# Crystals that contain cadmium, calculated Poisson's ratio and density

This page collects calculated Poisson's ratio and density for 6 crystals that contain cadmium. The calculations were carried out in SIESTA 5.4.2 at the revPBE+D3(BJ) level.

```
crystal     structure  Poisson's ratio  density (g/cm³)
CdTe         wurtzite           0.3965            5.787
CdS          wurtzite           0.4033            4.791
Cd3Se2S         I-4m2           0.3959            5.290
CsKCd2Cl6       Fm-3m           0.2858            3.455
CdSe         wurtzite           0.4096            5.559
ZnCd2Te2Se       P3m1           0.3881            5.798
```

No clear relation between Poisson's ratio and density is seen in this table. The highest Poisson's ratio in the table is found for CdSe (0.4096), the lowest for CsKCd2Cl6 (0.2858).